# Crystals that contain sulfur, calculated effective hole mass, formation energy and density

The effective hole mass, formation energy and density shown here for 11 crystals that contain sulfur are calculated values. VASP 6.6.1 was used, with PBE as the method. Not all of these crystals are necessarily possible to make. Calculations of this kind cannot show this, and some of the crystals exist only on paper.

| crystal | structure | hole mass (mₑ) | formation energy (eV/atom) | density (g/cm³) |
|---|---|---|---|---|
| AlInS3 | R-3 | 0.720 | -0.7642 | 3.9 |
| Ge3PbSe3S | R3m | 0.253 | -0.2790 | 5.9 |
| Mg2Pb4SeS5 | P3m1 | 1.236 | -0.6785 | 4.9 |
| CaSO3 | Pnma | 2.598 | -2.1339 | 2.8 |
| Mg3B2S6 | Pnnm | 1.213 | -0.9323 | 2.3 |
| Ag3TeS3Cl | R3m | 1.007 | -0.1686 | 4.7 |
| Pb2SeS | P3m1 | 0.358 | -0.4796 | 6.2 |
| RbLiS2 | P3m1 | 1.048 | -0.7747 | 2.4 |
| MgCd2SnS4 | Pmm2 | 0.893 | -0.6788 | 3.5 |
| NaBiS2 | I4_1/amd | 0.155 | -0.7222 | 5.1 |
| Zn2Cd3S5 | R3m | 0.376 | -0.6720 | 4.4 |

Among the listed crystals, the effective hole mass is largest for CaSO3, at 2.598 mₑ, and smallest for NaBiS2, at 0.155 mₑ. Effective hole mass and density tend to run in opposite directions: where the effective hole mass is larger, the density is mostly lower. Mg2Pb4SeS5 and MgCd2SnS4 go against this. Although the effective hole mass of Mg2Pb4SeS5 (1.236 mₑ) is larger than that of MgCd2SnS4 (0.893 mₑ), a higher density is obtained for Mg2Pb4SeS5: 4.9 g/cm³ against 3.5 g/cm³. A further exception is seen for CaSO3 and Mg3B2S6, where CaSO3 has the larger effective hole mass (2.598 mₑ vs. 1.213 mₑ) while its density, 2.8 g/cm³, is higher than that of Mg3B2S6, 2.3 g/cm³. Mg2Pb4SeS5 and Mg3B2S6 have nearly the same effective hole mass (1.236 mₑ and 1.213 mₑ) but clearly different density values (4.9 g/cm³ and 2.3 g/cm³).